The table below lists the lattice parameter a and maximum atomic spin moment of 9 crystals of space group Pmmm that contain platinum, all calculated with PBEsol in VASP.

| crystal | a (Å) | max. spin moment of an atom (μB) |
|---|---|---|
| MnCoPdPt | 3.689 | 3.33 |
| FeCoNi2Pt4 | 3.634 | 2.97 |
| Co2Ni3Pt3 | 3.605 | 1.82 |
| Fe2Ni4PdPt | 3.611 | 2.96 |
| CoNi8Pt3 | 3.598 | 1.80 |
| Fe2CoNi3Pt2 | 3.602 | 2.92 |
| AlFePtRh | 3.384 | 2.99 |
| Mn2Ni3Pt3 | 3.658 | 3.35 |
| MnFePt2 | 2.725 | 3.39 |

The maximum atomic spin moment ranges from 1.80 μB for CoNi8Pt3 up to 3.39 μB for MnFePt2. Knowing the maximum atomic spin moment of a crystal in this table does not say much about its lattice parameter a.